This table contains formation energy and effective electron mass of 10 crystals that contain gallium, computed at the r2SCAN+D3(BJ) level with VASP.

```
crystal    structure  formation energy (eV/atom)  electron mass (mₑ)
GaAlSb2           Cm                       -0.20                0.11
Ga3InSe4        P3m1                       -0.66                0.14
GaAlAs2           Cm                       -0.51                0.14
GaInS2          P3m1                       -0.75                0.20
Ga2TeS           R3m                       -0.54                0.20
Ga2TeSe           Cm                       -0.53                0.22
Ga3In5S8        P3m1                       -0.74                0.22
Ga4Se3S           Cm                       -0.71                0.22
AlGa2BP4        Pmm2                        0.11                0.34
GaB4As2N3         Cm                       -0.27                0.53
```

The effective electron mass and the formation energy do not appear to be related in any clear way here. At the top of the range in effective electron mass stands GaB4As2N3 with 0.53 mₑ. At the bottom stands GaAlSb2 with 0.11 mₑ.